Below are 16 crystals that contain gallium. Their band gaps were calculated with PBE. The program was SIESTA. The structures used here come from an earlier relaxation with PBEsol. Unlike the other values, the mean atomic mass is fixed by the formula.

| crystal | band gap (eV) | mean atomic mass (u) |
|---|---|---|
| ScGaSi2O7 (C2) | 4.17 | 26 |
| GaAlN2 (R3m) | 2.81 | 31 |
| ScGa3O6 (Cm) | 2.75 | 35 |
| LiVGaS4 (Imma) | 0.00 | 37 |
| Zn3Ga2O6 (R3m) | 1.18 | 39 |
| Sc3GaIn2N6 (P3m1) | 0.69 | 43 |
| AlGa2P3 (P3m1) | 1.61 | 43 |
| YAl2Ga2InP6 (Cm) | 1.29 | 49 |
| AlGaInP3 (P3m1) | 1.25 | 51 |
| AlGa7Sb2N6 (Pm) | 0.00 | 53 |
| Ga8AsP7 (R3) | 0.18 | 53 |
| Al2Ga2As3P (Amm2) | 1.29 | 56 |
| GaSnSbS4 (I-4m2) | 0.00 | 63 |
| Cr2GaCuSe6 (R3) | 0.00 | 71 |
| AlGaIn2As3P (Cm) | 0.67 | 73 |
| AlGaIn2Sb4 (R3m) | 0.00 | 102 |

- The mean atomic mass and the band gap tend to move in opposite directions. There may be exceptions.
- The tendency does not hold for Al2Ga2As3P and LiVGaS4. The mean atomic mass of Al2Ga2As3P is 56 u, that of LiVGaS4 is 37 u. The band gap of Al2Ga2As3P is 1.29 eV, that of LiVGaS4 is 0.00 eV, so it is larger for Al2Ga2As3P.
- AlGaIn2As3P and AlGa7Sb2N6 also depart from the tendency: AlGaIn2As3P has the higher mean atomic mass (73 u against 53 u), yet its band gap is larger (0.67 eV against 0.00 eV).